### On the change in volume per atom and distance to the site's neighbours of point defects in crystals that contain tungsten

The table below lists the change in volume per atom and distance to the site's neighbours of 10 point defects in crystals that contain tungsten. All values were calculated with PET-OMAD-S+D3(BJ) using UPET 0.3.1.

\begin{tabular}{lrrrr}
\hline
crystal & crystal structure & defect & change in volume (\%) & mean distance to neighbours (Å) \\
\hline
WTeSe & P-6m2 & Bi-doped, cell of 24 atoms & 1.9 & 2.8024 \\
W2TeSe3 & P3m1 & 16.7\% Sb & 1.6 & 2.7797 \\
W4Te3Se5 & Cm & Sb-doped, cell of 24 atoms & 0.9 & 2.7280 \\
W2Se3S & P3m1 & 16.7\% Br & 0.3 & 2.6292 \\
WMoS4 & P-6m2 & 11.1\% Sc, −0.5\% biaxial strain in the (0001) plane & 0.0 & 2.4590 \\
WS2 & P6\_3/mmc & P-doped, cell of 24 atoms & 0.0 & 2.4322 \\
WSeS & P3m1 & P-doped, cell of 48 atoms & -0.1 & 2.4397 \\
W4SeS7 & Cm & 14.3\% P & -0.4 & 2.4359 \\
WMoSe4 & P-6m2 & As-doped, cell of 24 atoms & -0.4 & 2.5491 \\
WMo2Se6 & Cm & S-doped, cell of 27 atoms & -0.6 & 2.3917 \\
\hline
\end{tabular}

The values of the change in volume per atom extend from -0.6 %, obtained for S-doped WMo2Se6, up to 1.9 %, obtained for Bi-doped WTeSe. The distance to the site's neighbours and the change in volume per atom are broadly related in the same sense, a larger distance to the site's neighbours usually going with a larger change in volume per atom. The tendency does not hold for As-doped WMoSe4 and P-doped WS2. Here As-doped WMoSe4 has the larger distance to the site's neighbours (2.5491 Å, against 2.4322 Å for P-doped WS2), but its change in volume per atom, -0.4 %, is smaller than the 0.0 % found for P-doped WS2. Of the crystals listed, 3 contain tellurium. Their mean change in volume per atom is 1.5 %, against -0.2 % for the others.